# Table: outward shift of the neighbours and maximum shift of a host atom for point defects in crystals that contain aluminium

Below are the outward shift of the neighbours and maximum shift of a host atom of 16 point defects in crystals that contain aluminium. None of these numbers comes from experiment. They were all calculated in the unnamed plane-wave code at the r2SCAN level.

```
crystal,crystal structure,defect,mean outward shift of neighbours (Å),max. shift of a host atom (Å)
Al4GaIn7N12,P3m1,"Ga-on-In antisite (site 1 of 3), cell of 24 atoms",-0.1,0.19
Al4CdP4Se,R3m,"P vacancy (site 3 of 4), cell of 39 atoms",-0.1,0.33
Al13Os4,C2/m,"Al vacancy (site 4 of 7), cell of 33 atoms",-0.1,0.46
Sr6AlGaN6,P-6,"N vacancy (next to 1 Ga), cell of 27 atoms",-0.1,0.27
Al2GaAs2P,Cm,"Al vacancy (next to 2 As and 2 P), cell of 35 atoms",0.0,0.12
Al3As2P,Imm2,"Al vacancy (next to 3 As and 1 P), cell of 53 atoms",0.0,0.07
ZrAl3,I4/mmm,"Al-on-Zr antisite, cell of 40 atoms",0.0,0.08
Ti4Al2WC3,R3m,"W vacancy, cell of 39 atoms",0.0,0.07
MgAl3B8,Pmmm,"Mg-on-Al antisite (site 2 of 2), cell of 48 atoms",0.0,0.03
LaAl2Ge2,P-3m1,"Ge-on-Al antisite, −1.5% biaxial strain in the (0001) plane, cell of 45 atoms",0.0,0.08
AlGaO3,R3c,"Ga-on-Al antisite, cell of 40 atoms",0.0,0.06
Ti3Ta3Al2C4,P3m1,"C vacancy (site 2 of 4), cell of 47 atoms",0.1,0.06
Al4RhRu3,Im-3m,"Al-on-Rh antisite, cell of 32 atoms",0.1,0.10
TaAlO4,Pbcn,"Ta vacancy, cell of 47 atoms",0.1,0.29
Al2Ga3InSb6,Cm,"Sb-on-Ga antisite (site 2 of 2), cell of 36 atoms",0.3,0.36
Al4GaSb5,Imm2,"Sb-on-Al antisite (site 2 of 2), cell of 50 atoms",0.3,0.29
```

Which crystal has the largest maximum shift of a host atom? It is the Al vacancy in Al13Os4, at 0.46 Å. The smallest belongs to the Mg-on-Al antisite in MgAl3B8, at 0.03 Å. Now compare maximum shift of a host atom and outward shift of the neighbours. In this table there is no clear relation between them.